For 9 crystals that contain antimony, CP2K 2026.2 calculations at the PBEsol level give the mean nearest-neighbour distance and density shown below. Mean atomic mass comes from the formula, not from the calculations. Whether each of these crystals can be made is not shown by such calculations, and some are known only on paper.

```
crystal            mean nearest-neighbour distance (Å)  density (g/cm³)  mean atomic mass (u)
AuSb2 (fluorite)                                2.9625             9.14                 146.8
CaOs4Sb12 (Im-3)                                2.7040             8.93                 133.1
Ge2BiSbTe5 (Cm)                                 2.9015             6.49                 123.8
BaNbAg2Sb4 (P4mm)                               2.9580             7.57                 116.6
AlIn4Sb5 (R3m)                                  2.7968             5.28                 109.5
AlGa2Sb3 (P3m1)                                 2.6719             4.98                  88.6
In3SbPN (P3m1)                                  2.4119             5.68                  85.2
Al2In2SbAsP2 (Pm)                               2.4953             4.32                  67.8
Li6SbAs (P4/mmm)                                2.7168             3.12                  29.8
```

Mean nearest-neighbour distance ranges from 2.4119 Å for In3SbPN to 2.9625 Å for AuSb2. As mean nearest-neighbour distance rises, mean atomic mass mostly rises too. BaNbAg2Sb4 and CaOs4Sb12 break the pattern. The mean nearest-neighbour distance of BaNbAg2Sb4 is larger (2.9580 Å against 2.7040 Å), but its mean atomic mass is lower (116.6 u against 133.1 u). A further exception is Li6SbAs against AlGa2Sb3: its mean nearest-neighbour distance is larger (2.7168 Å against 2.6719 Å), but its mean atomic mass is lower (29.8 u against 88.6 u). Mean nearest-neighbour distance barely separates CaOs4Sb12 from Li6SbAs (2.7040 Å, 2.7168 Å). Mean atomic mass does: 133.1 u against 29.8 u.